**Table of minimum direct gaps for crystals of three elements**

In this exercise we work with 15 crystals of three elements, whose minimum direct gaps were computed at the LDA level in Quantum ESPRESSO 7.5. These values were computed on structures relaxed beforehand with PBE. Keep in mind that the mean atomic mass follows from the formula alone.

```
crystal  structure  minimum direct gap (eV)  mean atomic mass (u)
AlTlF4      I4/mcm                     4.09                 51.23
GaAl3N4         Pm                     3.38                 25.84
AlGaO3        R-3c                     2.79                 28.94
ZrTiO4       P-4m2                     2.35                 33.85
AlGa2N3       Imm2                     2.29                 34.74
GaAlP2       P-4m2                     1.56                 39.66
B2PN           R3m                     1.46                 16.65
HfWO5         I4mm                     1.45                 63.19
NbAg3O4       C2/c                     1.37                 60.06
MgCdSe2       P3m1                     1.02                 73.66
AlAgSe2      I-42d                     0.85                 73.20
WMoO6         Pmm2                     0.63                 46.97
NaLiGe2       C2/c                     0.62                 43.80
YInTe3          Cc                     0.51                117.31
GaIn3P4        R3m                     0.18                 67.26
```

Mean atomic mass and minimum direct gap tend to move in opposite directions here, a higher mean atomic mass mostly coming with a smaller minimum direct gap. Against the tendency, AlTlF4 combines a higher mean atomic mass than B2PN (51.23 u against 16.65 u) with a minimum direct gap that is larger (4.09 eV against 1.46 eV). Averaged over the 6 crystals that contain aluminium, the minimum direct gap comes to 2.49 eV, compared with 1.07 eV for the rest. The minimum direct gap ranges from 0.18 eV for GaIn3P4 up to 4.09 eV for AlTlF4.